The table lists the bulk modulus, shear modulus and Debye temperature of 13 crystals of space group P4/mmm, as calculated with LDA in SIESTA. These results do not indicate whether every crystal listed can be made, and some of the crystals exist only on paper.

\begin{tabular}{lrrr}
\hline
crystal & bulk modulus (GPa) & shear modulus (GPa) & elastic Debye temperature (K) \\
\hline
AuPd & 208 & 42.39 & 218 \\
CaSnTe2 & 49 & 26.32 & 230 \\
CdHgS2 & 92 & 36.43 & 264 \\
BaSrH4 & 37 & 22.23 & 316 \\
TaNbGe2 & 166 & 65.16 & 329 \\
TaNbSi2 & 172 & 68.91 & 377 \\
CoIr & 350 & 199.08 & 488 \\
Mg4SiGe & 59 & 48.51 & 512 \\
Ba2ZrSnO6 & 167 & 105.63 & 537 \\
BaSrNb2O6 & 206 & 104.07 & 566 \\
ZrHfN2 & 293 & 173.96 & 588 \\
Li6BrClO2 & 59 & 45.23 & 592 \\
TaNbC2 & 351 & 254.03 & 701 \\
\hline
\end{tabular}

As a rule, crystals whose Debye temperature is higher also have a higher shear modulus. The tendency is not followed by Li6BrClO2 and CoIr. Although the Debye temperature of Li6BrClO2 is higher (592 K against 488 K), its shear modulus is lower than that of CoIr (45.23 GPa against 199.08 GPa). A mean Debye temperature of 565 K is found for the 3 crystals that contain oxygen. The others average 402 K. Values of Debye temperature extend from 218 K, calculated for AuPd, up to 701 K, calculated for TaNbC2.